We calculate the density and volume per atom of 8 crystals of three elements with LDA, using VASP, and collect the results in the table below. The formula alone fixes the mean atomic mass, so this column does not come from the calculations. As a rule, LDA places volumes a bit below the measured ones. The densities then rise a bit too high.

\begin{tabular}{lrrr}
\hline
crystal & mean atomic mass (u) & density (g/cm³) & volume per atom (Å³) \\
\hline
Hf4AgPd (P4/mmm) & 154.71 & 13.7 & 18.8 \\
La3AlP (Pm-3m) & 94.94 & 4.8 & 32.6 \\
LiLaSe3 (cubic perovskite) & 76.55 & 6.2 & 20.4 \\
BaZrS3 (Pnma) & 64.95 & 4.5 & 23.9 \\
SrCoO3 (cubic perovskite) & 38.91 & 6.2 & 10.5 \\
LiTeO3 (cubic perovskite) & 36.51 & 4.8 & 12.6 \\
ZrP2O7 (Pa-3) & 26.52 & 3.0 & 14.8 \\
LiHF2 (C2/m) & 11.49 & 2.5 & 7.7 \\
\hline
\end{tabular}

In general, a higher mean atomic mass goes with a higher density in this table. La3AlP and SrCoO3 go against the tendency. The mean atomic mass of La3AlP is higher (94.94 u, compared with 38.91 u), and still its density is lower: 4.8 g/cm³ compared with 6.2 g/cm³. La3AlP carries the heavier atoms, yet SrCoO3 is the denser crystal. This follows from the space each atom takes: 32.6 Å³ in La3AlP against 10.5 Å³ in SrCoO3. Hf4AgPd has the highest density in the table, 13.7 g/cm³, and LiHF2 has the lowest, 2.5 g/cm³.